# Computed band gaps for crystals that contain caesium

The following table contains calculated band gaps for 10 crystals that contain caesium. The calculations were done with LDA in the unnamed plane-wave code. Unlike the other columns, the mean atomic mass was not calculated but obtained from the formula.

| crystal | structure | band gap (eV) | mean atomic mass (u) |
|---|---|---|---|
| CsSrF3 | cubic perovskite | 6.3 | 55.5 |
| CsH | Pm-3m | 2.4 | 67.0 |
| Cs2HfI6 | Fm-3m | 2.0 | 134.0 |
| CsHgBr3 | cubic perovskite | 0.0 | 114.6 |
| CsH | R-3m | 1.7 | 67.0 |
| CsCl | CsCl type | 5.0 | 84.2 |
| CsPb2Cl5 | I4/mcm | 3.6 | 90.6 |
| Cs2NaAlF6 | R-3m | 7.3 | 43.0 |
| CsGeBr3 | Pm-3m | 0.1 | 89.1 |
| Cs2GeF6 | Fm-3m | 6.5 | 50.3 |

Looking at the band gaps and mean atomic masses together, a larger band gap is mostly accompanied by a lower mean atomic mass. The tendency does not hold for CsPb2Cl5 and CsH (R-3m). The band gap of CsPb2Cl5 is larger (3.6 eV, against 1.7 eV for CsH (R-3m)). Its mean atomic mass is higher (90.6 u, against 67.0 u). I also find the tendency broken for Cs2HfI6 and CsGeBr3. Here Cs2HfI6 has a band gap of 2.0 eV and CsGeBr3 one of 0.1 eV, so the band gap of Cs2HfI6 is larger, but the mean atomic mass of Cs2HfI6 is higher, at 134.0 u against 89.1 u. Averaged over the 3 crystals that contain fluorine, the band gap is 6.7 eV. For the remaining crystals, the mean is 2.1 eV. The smallest band gap in this set is that of CsHgBr3 (0.0 eV), and the largest is that of Cs2NaAlF6 (7.3 eV). With LDA, calculated band gaps usually come out smaller than experiment.